**Table of calculated formation energy, density and mean nearest-neighbour distance for crystals of space group P6_3mc that contain sulfur**

Calculations with PET-MAD-S 1.6+D3(BJ) in UPET were carried out for 7 crystals of space group P6_3mc that contain sulfur. The table gives the resulting formation energy, density and mean nearest-neighbour distance.

| crystal | formation energy (eV/atom) | density (g/cm³) | mean nearest-neighbour distance (Å) |
|---|---|---|---|
| In2SeS | -0.7109 | 5.08 | 2.58 |
| Ga2SeS | -0.7571 | 4.55 | 2.39 |
| SnS2 | -0.6028 | 4.41 | 2.57 |
| GaInS2 | -0.7675 | 4.34 | 2.43 |
| ZnS | -1.0590 | 4.20 | 2.32 |
| GaS | -0.8480 | 3.95 | 2.33 |
| Al2SeS | -0.9255 | 2.94 | 2.38 |

A higher formation energy mostly goes together with a larger mean nearest-neighbour distance in this table. One departure from the trend concerns Ga2SeS and GaInS2. With a formation energy of -0.7571 eV/atom, Ga2SeS lies above GaInS2 at -0.7675 eV/atom, but its mean nearest-neighbour distance, 2.39 Å, is smaller than that of GaInS2, 2.43 Å. The sequence Al2SeS 2.38 Å, Ga2SeS 2.39 Å, In2SeS 2.58 Å replaces one element by the next heavier member of its group, and the mean nearest-neighbour distance increases at every step.